Crystals that contain indium: Fermi velocity and density of states near the Fermi level

I calculated the Fermi velocity and density of states near the Fermi level of 11 crystals that contain indium with HSE06, using the unnamed plane-wave code, and put the results in the table below. Before these calculations, the geometries had already been relaxed with r2SCAN. The mean atomic mass isn't a calculated result. It follows directly from the formula.

\begin{tabular}{lrrr}
\hline
crystal & mean Fermi velocity (×10⁵ m/s) & DOS within 0.2 eV of the Fermi level (states/eV per atom) & mean atomic mass (u) \\
\hline
InCuPd2 (P4/mmm) & 8.81 & 0.2 & 97.8 \\
InAuPd2 (P4/mmm) & 7.05 & 0.2 & 131.2 \\
InNi2Cu (P4/mmm) & 6.86 & 0.2 & 73.9 \\
InCuAu2 (P4/mmm) & 13.82 & 0.2 & 143.1 \\
InAgAu2 (I-4m2) & 12.49 & 0.3 & 154.2 \\
InNiCu2 (P4/mmm) & 8.69 & 0.3 & 75.2 \\
In2Pd (P4/mmm) & 11.21 & 0.3 & 112.0 \\
Ti2InN (R3m) & 3.83 & 0.4 & 56.1 \\
In2Ir (antifluorite) & 9.90 & 0.4 & 140.6 \\
V2In (I4/mmm) & 5.39 & 0.4 & 72.2 \\
InAs (rock salt) & 8.72 & 0.5 & 94.9 \\
\hline
\end{tabular}

InCuAu2 has the highest Fermi velocity in the table at 13.82 ×10⁵ m/s, and Ti2InN has the lowest Fermi velocity at 3.83 ×10⁵ m/s. I see a tendency for a higher mean atomic mass to come with a higher Fermi velocity, with a few entries that don't follow it. One case that doesn't fit is InAuPd2 compared with InCuPd2. The mean atomic mass of InAuPd2 is 131.2 u and that of InCuPd2 is 97.8 u, but the Fermi velocity of InAuPd2 (7.05 ×10⁵ m/s) is lower than the 8.81 ×10⁵ m/s of InCuPd2. Averaged over the 3 crystals that contain gold, the Fermi velocity is 11.12 ×10⁵ m/s. For the rest it is 7.93 ×10⁵ m/s.